Computed surface energy and mean nearest-neighbour distance, films with (010) faces

Calculations with PET-MAD-S 1.6 in UPET gave the surface energy and mean nearest-neighbour distance shown below for 11 films with (010) faces.

| crystal | crystal structure | film | surface energy (J/m²) | mean nearest-neighbour distance (Å) |
|---|---|---|---|---|
| InAgBi(010) | Imm2 | 8.4 Å | 0.167 | 2.9879 |
| BiSI(010) | Pnma | 4.2 Å | 0.175 | 2.7384 |
| Al2CdSnSb4(010) | Cm | 6.7 Å | 0.550 | 2.6847 |
| MoSiGe(010) | Fdd2 | 11.0 Å | 1.572 | 2.5325 |
| CuAgSnSe3(010) | Cm | 8.3 Å | 0.322 | 2.4538 |
| PtSi(010) | Pnma | 5.4 Å | 1.590 | 2.3850 |
| Ru2SnSeS2(010) | Pc | 18.1 Å | 1.022 | 2.3599 |
| Hf3CN2(010) | Immm | 4.6 Å | 1.795 | 2.2294 |
| ZrHf2C3(010) | Immm | 4.6 Å | 1.870 | 2.2236 |
| Hf2Ta3C5(010) | Immm | 9.0 Å | 1.617 | 2.1755 |
| HfTa2NbO8(010) | Imm2 | 10.5 Å | 1.170 | 1.9634 |

The extremes of mean nearest-neighbour distance are 2.9879 Å for InAgBi(010) and 1.9634 Å for HfTa2NbO8(010). Most crystals with a larger mean nearest-neighbour distance show a lower surface energy. The tendency does not hold for Hf3CN2(010) and HfTa2NbO8(010). Although Hf3CN2(010) has the larger mean nearest-neighbour distance, 2.2294 Å against 1.9634 Å, its surface energy of 1.795 J/m² is higher than the 1.170 J/m² of HfTa2NbO8(010).